Table of elastic constant C13, elastic constant C11 and elastic constant C12 for crystals of space group P4/mmm

We calculate the elastic constant C13, elastic constant C11 and elastic constant C12 of 15 crystals of space group P4/mmm with PET-OMat-S in UPET, and the table below gives the results. The formula alone gives the mean atomic mass, so this column is not a calculated result.

```
crystal	mean atomic mass (u)	C13 (GPa)	C11 (GPa)	C12 (GPa)
AuHg2	199.4	42.92	29.58	20
NiPt2Re	158.8	239.74	333.93	266
RuW	142.5	234.32	494.27	135
CoNiW2	121.3	163.76	180.84	368
CaSn2Pb	121.2	32.76	62.20	29
Fe2CoPd5	87.8	117.46	263.00	57
GeSnTeS	87.8	15.62	85.01	60
NbAl3Mo4	69.7	112.08	311.08	48
Ba2TiTaO6	59.9	89.76	309.85	96
TeSeO2	59.6	-3.84	260.12	-7
NbAlCo2	59.4	142.46	283.47	130
Ba2NbInO6	57.8	76.41	256.59	84
FeSi2	37.3	83.40	318.43	79
Ca4Mn2In2O11	35.6	59.79	257.11	100
Li2AgN	33.9	18.68	90.01	8
```

- TeSeO2 gives the lowest elastic constant C13 we find in this table, -3.84 GPa, while NiPt2Re gives the highest elastic constant C13, 239.74 GPa.
- Crystals with a higher elastic constant C12 mostly have a higher elastic constant C13 as well.
- Ca4Mn2In2O11 and Fe2CoPd5 go against this tendency. The elastic constant C12 of Ca4Mn2In2O11 is higher (100 GPa against 57 GPa), yet its elastic constant C13 is lower (59.79 GPa against 117.46 GPa).
- Likewise, GeSnTeS shows the higher elastic constant C12 (60 GPa, compared with 20 GPa for AuHg2), while its elastic constant C13 is lower: 15.62 GPa against 42.92 GPa for AuHg2.